The table below lists the elastic constant C11, formation energy and elastic constant C12 of 6 crystals that contain zirconium, calculated with r2SCAN in the unnamed plane-wave code.

| crystal | structure | C11 (GPa) | formation energy (eV/atom) | C12 (GPa) |
|---|---|---|---|---|
| ZrNbSi | P3m1 | 182.3 | −0.21 | 77 |
| ZrS2 | fluorite | 237.7 | −1.53 | 48 |
| Zr3N4 | I-43d | 138.3 | −1.59 | 121 |
| ZrTi2TaN4 | P4mm | 502.1 | −1.68 | 248 |
| Ba2ZrHfO6 | P4/mmm | 329.7 | −3.63 | 86 |
| Zr4HfO10 | I4/m | 512.6 | −3.70 | 163 |

There is a general tendency for the formation energy to be lower when the elastic constant C11 is higher. The tendency does not hold for ZrNbSi and Zr3N4: ZrNbSi has the higher elastic constant C11 of the two, 182.3 GPa against 138.3 GPa, but its formation energy, −0.21 eV/atom, is higher than that of Zr3N4, −1.59 eV/atom. Values of the formation energy extend from −0.21 eV/atom in the case of ZrNbSi to −3.70 eV/atom in the case of Zr4HfO10.